# Data on crystals that contain iron: volume per atom and minimum direct gap

For each of 10 crystals that contain iron, the table gives the volume per atom and minimum direct gap as calculated with LDA in GPAW 26.7.0.

<table>
<tr><th>crystal</th><th>structure</th><th>volume per atom (Å³)</th><th>minimum direct gap (eV)</th></tr>
<tr><td>Ba2FeI6</td><td>Fm-3m</td><td>32.651</td><td>0.4</td></tr>
<tr><td>CeFe4P12</td><td>Im-3</td><td>13.269</td><td>0.4</td></tr>
<tr><td>FeAsS</td><td>P2_1/c</td><td>13.583</td><td>1.0</td></tr>
<tr><td>BaCaFeH6</td><td>F-43m</td><td>11.058</td><td>1.2</td></tr>
<tr><td>Sr2FeH6</td><td>Fm-3m</td><td>10.658</td><td>1.2</td></tr>
<tr><td>Ca2FeH6</td><td>Fm-3m</td><td>8.934</td><td>1.3</td></tr>
<tr><td>BaMgFeH6</td><td>F-43m</td><td>10.191</td><td>1.4</td></tr>
<tr><td>BaCdFeH6</td><td>F-43m</td><td>10.197</td><td>1.5</td></tr>
<tr><td>BaZnFeH6</td><td>F-43m</td><td>9.763</td><td>1.5</td></tr>
<tr><td>Mg2FeH6</td><td>Fm-3m</td><td>6.849</td><td>1.8</td></tr>
</table>

The volume per atom ranges from 6.849 Å³ for Mg2FeH6 to 32.651 Å³ for Ba2FeI6. The volumes per atom and minimum direct gaps broadly run in opposite directions: crystals with a larger volume per atom mostly show a smaller minimum direct gap. The tendency does not hold for BaCdFeH6 and Ca2FeH6. Here the crystal with the larger volume per atom, BaCdFeH6 (10.197 Å³ against 8.934 Å³), has the larger minimum direct gap (1.5 eV against 1.3 eV). Replacing one element by the next in its group raises the volume per atom each time: Mg2FeH6 6.849 Å³, Ca2FeH6 8.934 Å³, Sr2FeH6 10.658 Å³. The mean volume per atom is 9.664 Å³ for the 7 crystals that contain hydrogen and 19.834 Å³ for the remainder. As is usual for LDA, the volumes here are likely to be slightly too small, and the densities correspondingly slightly too high.